Results for crystals of the CsCl type, lattice parameter a and maximum zone-centre phonon frequency without LO shift

Here are lattice parameter a and maximum zone-centre phonon frequency without LO shift for 7 crystals of the CsCl type. Every value was calculated with PET-OMat-S, using UPET.

| crystal | a (Å) | max. phonon at Γ, no LO shift (cm⁻¹) |
|---|---|---|
| FeRu | 2.959 | 200.6 |
| LiAg | 3.181 | 306.7 |
| GdAg | 3.686 | 98.2 |
| BaHg | 4.224 | 63.3 |
| NbV | 3.171 | 233.4 |
| BaCd | 4.272 | 80.2 |
| BaZn | 4.125 | 91.1 |

Mostly, the crystals with a larger lattice parameter a show a lower maximum zone-centre phonon frequency without LO shift. Compare LiAg with FeRu: LiAg has the larger lattice parameter a, 3.181 Å against 2.959 Å, while its maximum zone-centre phonon frequency without LO shift of 306.7 cm⁻¹ is higher than the 200.6 cm⁻¹ of FeRu.

Each heavier member of the group gives a smaller value of maximum zone-centre phonon frequency without LO shift: BaZn 91.1 cm⁻¹, BaCd 80.2 cm⁻¹, BaHg 63.3 cm⁻¹. LiAg has the highest maximum zone-centre phonon frequency without LO shift here (306.7 cm⁻¹), and BaHg the lowest (63.3 cm⁻¹).